# Change in volume per atom, substitution energy and maximum gap near the Fermi level for a set of point defects in crystals that contain oxygen

The table below lists the change in volume per atom, substitution energy and maximum gap near the Fermi level of 11 point defects in crystals that contain oxygen, calculated with PBEsol in the unnamed plane-wave code.

| crystal | crystal structure | defect | change in volume (%) | substitution energy (eV) | max. gap near the Fermi level (eV) |
|---|---|---|---|---|---|
| Mg3Zn2O5 | R-3m | Al-doped, cell of 40 atoms | 0.70 | -1.6 | 2.3 |
| SrO2 | Cmcm | Sc-doped, cell of 48 atoms | -4.46 | -1.1 | 2.1 |
| La2O3 | Ia-3 | Y-doped, cell of 40 atoms | -1.19 | -0.3 | 3.3 |
| Ag2BiO3 | Pc | Hg-doped, cell of 24 atoms | 2.27 | -0.2 | 0.7 |
| TiO2 | I4/m | Nb-doped, cell of 36 atoms | 0.91 | 1.0 | 1.6 |
| Zn3CdSO3 | Pm | Sb-doped, +1.5% biaxial strain in the (001) plane, cell of 32 atoms | 1.24 | 1.1 | 0.9 |
| SiO2 | C222_1 | B-doped, cell of 36 atoms | -2.85 | 4.1 | 5.3 |
| ZrSiO4 | I4_1/a | B-doped, cell of 60 atoms | -0.93 | 4.2 | 4.1 |
| LiNb3O8 | Cmcm | Pt-doped, cell of 48 atoms | -0.66 | 4.8 | 1.5 |
| MgZnO2 | R-3m | N-doped, −1.5% biaxial strain in the (0001) plane, cell of 52 atoms | 0.24 | 5.2 | 2.3 |
| SnO2 | Pa-3 | As-doped, cell of 24 atoms | 9.29 | 6.2 | 0.5 |

The largest change in volume per atom belongs to As-doped SnO2, at 9.29 %. The smallest belongs to Sc-doped SrO2, at -4.46 %. In most cases, the crystal with the larger change in volume per atom has the smaller maximum gap near the Fermi level. Against the tendency, the maximum gap near the Fermi level of B-doped ZrSiO4 is larger than that of Sc-doped SrO2 (4.1 eV against 2.1 eV), even though B-doped ZrSiO4 has the larger change in volume per atom (-0.93 % against -4.46 %). Comparing Al-doped Mg3Zn2O5 with Pt-doped LiNb3O8 gives another case of this kind. The change in volume per atom is larger for Al-doped Mg3Zn2O5, 0.70 % against -0.66 % for Pt-doped LiNb3O8, but the maximum gap near the Fermi level of Al-doped Mg3Zn2O5, at 2.3 eV, is larger than the 1.5 eV found for Pt-doped LiNb3O8. The defects are neutral, and their energies are for atoms exchanged with the pure elements.